## Minimum direct gaps of crystals of space group I-42m

For 14 crystals of space group I-42m, we worked out the minimum direct gaps. The method was PBEsol, and the program was VASP. The table shows the values. The mean atomic mass follows from the formula alone. It is not a result of the calculations.

\begin{tabular}{lrr}
\hline
crystal & minimum direct gap (eV) & mean atomic mass (u) \\
\hline
Na2CaSiO4 & 4.4 & 22 \\
Li3PS4 & 2.8 & 23 \\
ZrTi3O8 & 2.5 & 30 \\
Zn2AgBO4 & 1.2 & 39 \\
Al2GaInP4 & 1.6 & 45 \\
KScHf2O6 & 3.3 & 54 \\
BaHfGa2O6 & 2.6 & 55 \\
SrZr2PbO6 & 3.4 & 57 \\
CsLuSn2O6 & 0.9 & 64 \\
NaHf2BiO6 & 2.4 & 68 \\
BaAg2GeS4 & 1.0 & 69 \\
CaCu2GeSe4 & 0.7 & 69 \\
Zr3TiSe8 & 0.3 & 79 \\
ZrPbBi2O6 & 0.3 & 81 \\
\hline
\end{tabular}

NaHf2BiO6 and CaCu2GeSe4 have almost the same mean atomic mass, 68 u and 69 u. But their minimum direct gap is clearly different: 2.4 eV for NaHf2BiO6 and 0.7 eV for CaCu2GeSe4. There is a trend in the table. Crystals with a higher mean atomic mass tend to have a smaller minimum direct gap. An exception is SrZr2PbO6. Its mean atomic mass is higher than that of ZrTi3O8, at 57 u against 30 u. Its minimum direct gap is larger, though, at 3.4 eV against 2.5 eV. BaHfGa2O6 and Zn2AgBO4 do not follow the trend either. The minimum direct gap of BaHfGa2O6 (2.6 eV) is larger than the minimum direct gap of Zn2AgBO4 (1.2 eV). This is even though the mean atomic mass of BaHfGa2O6 (55 u) is higher than that of Zn2AgBO4 (39 u).